Table of substitution energy and distance to the site's neighbours for carbon-doped crystals

The table contains 13 carbon-doped crystals. For each crystal it shows the substitution energy and distance to the site's neighbours, calculated with MACE-MPA-0 in MACE 0.3.16.

\begin{tabular}{lrrrr}
\hline
crystal & crystal structure & defect & substitution energy (eV) & mean distance to neighbours (Å) \\
\hline
B6PN5 & Cm & C-doped, cell of 36 atoms & 1.72 & 1.6012 \\
BaAl5O9 & P6\_3/mmc & C-doped, cell of 30 atoms & 8.02 & 1.9656 \\
TaNbAl2N4O2 & P1 & C-doped, cell of 30 atoms & 2.71 & 1.9930 \\
Al4P3N & P-43m & C-doped, cell of 32 atoms & 1.42 & 1.9940 \\
Ta4N5 & I4/m & C-doped, cell of 36 atoms & 1.33 & 2.0766 \\
ZrTi4N5 & I4/m & C-doped, cell of 30 atoms & 1.35 & 2.1359 \\
Ti3InN4 & Pm-3m & C-doped, cell of 32 atoms & 1.31 & 2.1612 \\
ScN & I4/mmm & C-doped, −3\% biaxial strain in the (001) plane, cell of 32 atoms & 3.77 & 2.2537 \\
ZrHfN2 & Pm & C-doped, cell of 24 atoms & 1.22 & 2.2694 \\
ScInN2 & P4/mmm & C-doped, cell of 32 atoms & 2.55 & 2.3091 \\
YN & rock salt & C-doped, cell of 32 atoms & 3.49 & 2.4843 \\
Sr2NCl & R-3m & C-doped, cell of 28 atoms & 3.01 & 2.6765 \\
Pb2TeS & R-3m & C-doped, −1.5\% biaxial strain in the (0001) plane, cell of 28 atoms & 5.39 & 2.7116 \\
\hline
\end{tabular}

In this table, the distance to the site's neighbours and the substitution energy show no clear relation. Compare C-doped BaAl5O9 and C-doped TaNbAl2N4O2. Their distances to the site's neighbours are close, 1.9656 Å against 1.9930 Å. Their substitution energies are not: 8.02 eV against 2.71 eV. The distance to the site's neighbours is largest for C-doped Pb2TeS, at 2.7116 Å, and smallest for C-doped B6PN5, at 1.6012 Å. If we take the 3 crystals that contain aluminium, their average distance to the site's neighbours is 1.9842 Å. The remaining crystals average 2.2679 Å.

Defect energies in this section are for neutral defects, with atoms exchanged with the pure elements.